## Table of band gap, net spin moment per atom and lattice parameter a for crystals of space group R-3 that contain oxygen

The table lists the band gap, net spin moment per atom and lattice parameter a of 6 crystals of space group R-3 that contain oxygen, as calculated with HSE06 in the unnamed plane-wave code.

```
crystal    band gap (eV)  net moment per atom (μB)  a (Å)
La2MgMnO6            4.0                       0.3   5.50
La2MnNiO6            2.9                       0.5   5.51
ZrCoO3               4.1                       0.6   5.35
La2TiInO6            2.4                       0.1   5.81
MnSnO3               2.3                       1.0   5.36
La2MnCdO6            3.4                       0.3   5.77
```

Lattice parameter a and net spin moment per atom tend to run in opposite directions: where the lattice parameter a is larger, the net spin moment per atom is mostly smaller. This does not hold for every pair. La2MnNiO6 has a larger lattice parameter a than La2MgMnO6 (5.51 Å against 5.50 Å), but a larger net spin moment per atom (0.5 μB against 0.3 μB).

For MnSnO3, a net spin moment per atom of 1.0 μB is calculated, which is the largest in the table. The smallest net spin moment per atom is that of La2TiInO6, 0.1 μB. Although the lattice parameter a is nearly the same for ZrCoO3 (5.35 Å) and MnSnO3 (5.36 Å), their net spin moment per atom is not: 0.6 μB for ZrCoO3, 1.0 μB for MnSnO3.